**Distance to the site's neighbours and change in volume per atom of point defects in crystals that contain lanthanum**

This table lists the distance to the site's neighbours and change in volume per atom of 15 point defects in crystals that contain lanthanum. The values were calculated with SevenNet-0 in SevenNet.

```
crystal       crystal structure                      defect  mean distance to neighbours (Å)  change in volume (%)
La3Y                   P6_3/mmc  Ca-doped, cell of 24 atoms                            3.764                  0.94
La2Zn2SbAsO2               P4mm                    12.5% Ga                            2.841                  0.27
La2MgZn3Al4               P-4m2  Hg-doped, cell of 30 atoms                            2.725                  1.17
LaFe4Sb12                  Im-3                    12.5% Ru                            2.653                  1.02
LaIrGe3                    I4mm                    16.7% Ga                            2.629                  0.07
La2Al7Cu                   P4mm  Ag-doped, cell of 40 atoms                            2.593                  0.89
LaNiO3                     R-3c   Y-doped, cell of 40 atoms                            2.554                 -0.82
LaPt2Si2                 P4/nmm                    12.5% Pd                            2.540                  0.04
LaGdSO2                    P3m1                     16.7% F                            2.512                  0.88
LaRu2Si2                 I4/mmm  Ga-doped, cell of 25 atoms                            2.504                  1.05
La2O3                     P-3m1   N-doped, cell of 30 atoms                            2.382                  0.59
LaFeSi                   P4/nmm  Mn-doped, cell of 24 atoms                            2.373                  0.36
LaYNb2O8                     C2                      25% Zr                            2.038                  0.74
LaCrO3                     R-3c  Fe-doped, cell of 30 atoms                            2.021                  0.31
LiLaTi2O6                  Pmm2  Nb-doped, cell of 40 atoms                            2.015                  0.32
```

Of all crystals in the table, Hg-doped La2MgZn3Al4 has the largest change in volume per atom, at 1.17 %. Y-doped LaNiO3 has the smallest change in volume per atom, at -0.82 %. I could not find a clear trend between the distance to the site's neighbours and the change in volume per atom in this table. Y-doped LaNiO3 has a distance to the site's neighbours of 2.554 Å, and LaGdSO2 with 16.7% F has 2.512 Å. These are nearly the same. Their values of change in volume per atom, -0.82 % and 0.88 %, are clearly different.